Using MACE with MACE-MPA-0, we obtained the mean nearest-neighbour distance and minimum optical phonon frequency of 10 crystals of space group I4/mmm, listed in the table below. No calculation was needed for the mean atomic mass, which follows from the formula.

```
crystal,mean atomic mass (u),mean nearest-neighbour distance (Å),min. optical phonon at Γ (cm⁻¹)
Mn3Cd2O5,47,2.2712,68.9
Co2Cu,60,2.4610,148.9
ZnCd2N2,64,2.0828,48.3
Lu2ZnO4,68,1.9898,-171.4
Gd2YO2,87,2.5886,60.7
TaPd3,125,2.7830,103.2
LiReBiSb,131,2.8943,-101.3
Pb5Se3S2,134,3.0202,-46.0
SrFePbBi,140,3.0364,-48.2
YMnBi2,140,3.0221,24.6
```

The mean nearest-neighbour distance spans from 1.9898 Å for Lu2ZnO4 to 3.0364 Å for SrFePbBi. As the mean nearest-neighbour distance grows, the mean atomic mass tends to grow with it, though not in every case. Compare Mn3Cd2O5 and Lu2ZnO4: the mean nearest-neighbour distance is 2.2712 Å for Mn3Cd2O5 and 1.9898 Å for Lu2ZnO4, while the mean atomic mass is 47 u and 68 u. Against the tendency, the mean atomic mass of Mn3Cd2O5 is lower. Negative entries in the phonon table stand for imaginary frequencies. Where they appear, the structure is not stable in this form.